**Tabulated density of states near the Fermi level, change in volume per atom and distance to the site's neighbours for palladium-doped crystals that contain ruthenium**

Each of the 6 palladium-doped crystals that contain ruthenium in the table has been treated with PBEsol in the unnamed code, and the density of states near the Fermi level, change in volume per atom and distance to the site's neighbours given there are the results of these calculations.

\begin{tabular}{lrrrrr}
\hline
crystal & crystal structure & defect & DOS within 0.4 eV of the Fermi level (states/eV per atom) & change in volume (\%) & mean distance to neighbours (Å) \\
\hline
Pt3Ru2 & R-3m & Pd-doped, cell of 35 atoms & 1.06 & -0.1 & 2.767 \\
Ru & fcc & Pd-doped, cell of 27 atoms & 1.02 & 0.3 & 2.700 \\
ZrRu & CsCl type & Pd-doped, cell of 32 atoms & 0.43 & 0.4 & 2.825 \\
RuB2 & Pmmn & Pd-doped, cell of 48 atoms & 0.29 & 0.5 & 2.224 \\
AlRu & CsCl type & Pd-doped, cell of 32 atoms & 0.80 & 0.6 & 2.593 \\
RuO2 & P4\_2/mnm & Pd-doped, cell of 24 atoms & 0.58 & 0.7 & 2.041 \\
\hline
\end{tabular}

The table shows a general tendency for the distance to the site's neighbours to decrease with increasing change in volume per atom, even if individual crystals depart from it. The tendency is not without exceptions. Thus Pd-doped ZrRu has a larger change in volume per atom than Pd-doped Pt3Ru2 (0.4 % against −0.1 %), yet its distance to the site's neighbours is larger: 2.825 Å compared with 2.767 Å. No crystal in the table exceeds Pd-doped ZrRu in distance to the site's neighbours (2.825 Å), and none falls below Pd-doped RuO2 (2.041 Å).